Point defects in crystals that contain zinc: maximum gap near the Fermi level and maximum atomic spin moment

The table below lists the maximum gap near the Fermi level and maximum atomic spin moment of 14 point defects in crystals that contain zinc. I calculated all values with r2SCAN+D3(BJ)-ATM in the unnamed code.

```json
[
  {"crystal": "ZnS", "crystal structure": "wurtzite", "defect": "Ir-doped, cell of 36 atoms", "max. gap near the Fermi level (eV)": 1.0, "max. spin moment of an atom (μB)": 1.534},
  {"crystal": "ZnTe", "crystal structure": "zinc blende", "defect": "Zr-doped, cell of 32 atoms", "max. gap near the Fermi level (eV)": 1.3, "max. spin moment of an atom (μB)": 1.178},
  {"crystal": "Zn3TeO6", "crystal structure": "R3", "defect": "Te vacancy, cell of 39 atoms", "max. gap near the Fermi level (eV)": 1.5, "max. spin moment of an atom (μB)": 0.742},
  {"crystal": "ZnAg2SiO4", "crystal structure": "Pc", "defect": "Cu-doped, cell of 32 atoms", "max. gap near the Fermi level (eV)": 0.7, "max. spin moment of an atom (μB)": 0.646},
  {"crystal": "InGaZnO4", "crystal structure": "R3m", "defect": "N-doped, cell of 28 atoms", "max. gap near the Fermi level (eV)": 1.3, "max. spin moment of an atom (μB)": 0.485},
  {"crystal": "MgZnSi2N4", "crystal structure": "Pc", "defect": "Mg vacancy, cell of 31 atoms", "max. gap near the Fermi level (eV)": 3.4, "max. spin moment of an atom (μB)": 0.467},
  {"crystal": "TiZnO3", "crystal structure": "R-3", "defect": "Ag-doped, cell of 40 atoms", "max. gap near the Fermi level (eV)": 2.4, "max. spin moment of an atom (μB)": 0.449},
  {"crystal": "Mg5ZnO6", "crystal structure": "Amm2", "defect": "Au-doped, cell of 48 atoms", "max. gap near the Fermi level (eV)": 1.0, "max. spin moment of an atom (μB)": 0.420},
  {"crystal": "Zn2CdO3", "crystal structure": "P6_3mc", "defect": "Zn vacancy (site 1 of 2), cell of 47 atoms", "max. gap near the Fermi level (eV)": 0.5, "max. spin moment of an atom (μB)": 0.397},
  {"crystal": "ZnAl2O4", "crystal structure": "spinel", "defect": "Ag-doped, cell of 56 atoms", "max. gap near the Fermi level (eV)": 3.8, "max. spin moment of an atom (μB)": 0.391},
  {"crystal": "ZnWO4", "crystal structure": "P2/c", "defect": "Ti-doped, cell of 24 atoms", "max. gap near the Fermi level (eV)": 3.1, "max. spin moment of an atom (μB)": 0.351},
  {"crystal": "ZnO", "crystal structure": "wurtzite", "defect": "N-doped, cell of 36 atoms", "max. gap near the Fermi level (eV)": 1.0, "max. spin moment of an atom (μB)": 0.342},
  {"crystal": "MgZn2O3", "crystal structure": "Pmm2", "defect": "6.25% Ag", "max. gap near the Fermi level (eV)": 1.6, "max. spin moment of an atom (μB)": 0.280},
  {"crystal": "Mg2Zn4Te5Se", "crystal structure": "P3m1", "defect": "Zn-on-Te antisite (site 5 of 5), cell of 36 atoms", "max. gap near the Fermi level (eV)": 0.6, "max. spin moment of an atom (μB)": 0.218}
]
```

The maximum gaps near the Fermi level range from 0.5 eV for the Zn vacancy in Zn2CdO3 up to 3.8 eV for Ag-doped ZnAl2O4. I looked for a link between the maximum gap near the Fermi level and the maximum atomic spin moment in these crystals and did not find a clear one.